### Calculated band gaps of crystals of space group Fd-3m that contain oxygen

Below are the band gaps of 11 crystals of space group Fd-3m that contain oxygen. They were calculated with r2SCAN. The program was GPAW. Unlike the other columns, the mean atomic mass does not come from the calculations. It is read off the formula.

| crystal | band gap (eV) | mean atomic mass (u) |
|---|---|---|
| Pb2Bi2O7 | 0.000 | 85.9 |
| Os2Bi2O7 | 0.000 | 82.8 |
| CsOs2O6 | 0.000 | 67.7 |
| Ru2Bi2O7 | 0.000 | 66.6 |
| Y2Hf2O7 | 3.921 | 58.8 |
| Sc2Hf2O7 | 2.863 | 50.8 |
| Cu2O | 1.262 | 47.7 |
| Lu2Si2O7 | 5.722 | 47.1 |
| Y2Zr2O7 | 3.394 | 42.9 |
| Sc2Sn2O7 | 3.591 | 39.9 |
| Y2Si2O7 | 5.551 | 31.5 |

Where the band gap is larger, the mean atomic mass is usually lower. Compare Y2Hf2O7 with Cu2O. The band gap is larger for Y2Hf2O7 (3.921 eV against 1.262 eV). The mean atomic mass is higher for Y2Hf2O7 (58.8 u against 47.7 u). This runs against the tendency. The mean band gap is 0.000 eV for the 3 crystals that contain bismuth. It is 3.288 eV for all other crystals.